Below you will find 8 films with (11-20) faces. Their mean nearest-neighbour distance, band gap and surface energy were calculated with r2SCAN, and the unnamed code was the program used.

| crystal | crystal structure | film | mean nearest-neighbour distance (Å) | band gap (eV) | surface energy (J/m²) |
|---|---|---|---|---|---|
| SrTa2O6(11-20) | P-31m | 7.9 Å | 1.976 | 4.74 | 1.1 |
| NbVC2(11-20) | P-6m2 | 8.8 Å | 2.044 | 0.00 | 2.5 |
| Li2TaSbO6(11-20) | R-3 | 5.2 Å | 1.901 | 3.34 | 1.2 |
| ZrTiN2(11-20) | R-3m | 7.8 Å | 2.082 | 0.00 | 2.7 |
| TiNbC(11-20) | P3m1 | 7.6 Å | 2.073 | 0.00 | 2.9 |
| ZrHf(11-20) | WC type | 9.5 Å | 3.040 | 0.00 | 1.9 |
| Li2NbBiO6(11-20) | R-3 | 7.9 Å | 1.933 | 1.55 | 1.2 |
| Al2CS(11-20) | R3m | 6.9 Å | 1.987 | 1.43 | 1.3 |

A quick scan shows that the surface energy ranges from 1.1 J/m² for SrTa2O6(11-20) up to 2.9 J/m² for TiNbC(11-20). Next, compare surface energy and band gap. In this table, a higher surface energy usually goes along with a smaller band gap. If we average separately, the 3 crystals that contain oxygen reach a mean surface energy of 1.2 J/m², and the rest reach 2.3 J/m².